**Point defects in crystals that contain aluminium and their maximum atomic spin moment and maximum gap near the Fermi level**

Each row is one of 8 point defects in crystals that contain aluminium, and the columns give its maximum atomic spin moment and maximum gap near the Fermi level as calculated with optB86b-vdW using VASP. The crystal structures were relaxed beforehand with another method, PBEsol.

| crystal | crystal structure | defect | max. spin moment of an atom (μB) | max. gap near the Fermi level (eV) |
|---|---|---|---|---|
| Al3GaO6 | Cm | Pb-doped, cell of 30 atoms | 0.26 | 2.02 |
| Na3AlP2 | Ibam | Al vacancy, cell of 23 atoms | 0.26 | 1.07 |
| LaAlO3 | R-3c | W-doped, cell of 40 atoms | 2.18 | 2.46 |
| Al2Ga2GeO8 | Cm | Ga vacancy (4-fold site), cell of 25 atoms | 0.57 | 2.93 |
| YAl3O6 | R3 | Al vacancy (site 2 of 3), cell of 39 atoms | 0.32 | 4.88 |
| AlGa2N3 | Imm2 | Al vacancy, cell of 29 atoms | 0.42 | 1.69 |
| Al5BN6 | R3 | B interstitial, cell of 49 atoms | 0.25 | 1.46 |
| Al3B5N8 | Cm | S-doped, cell of 32 atoms | 0.21 | 0.68 |

In most cases a crystal with a larger maximum gap near the Fermi level than another also has a larger maximum atomic spin moment. W-doped LaAlO3 and the Al vacancy in YAl3O6 break the rule: the Al vacancy in YAl3O6 has a larger maximum gap near the Fermi level (4.88 eV against 2.46 eV) and still a smaller maximum atomic spin moment (0.32 μB against 2.18 μB). Mean maximum gap near the Fermi level: 3.07 eV for the 4 crystals that contain oxygen, 1.23 eV for all others.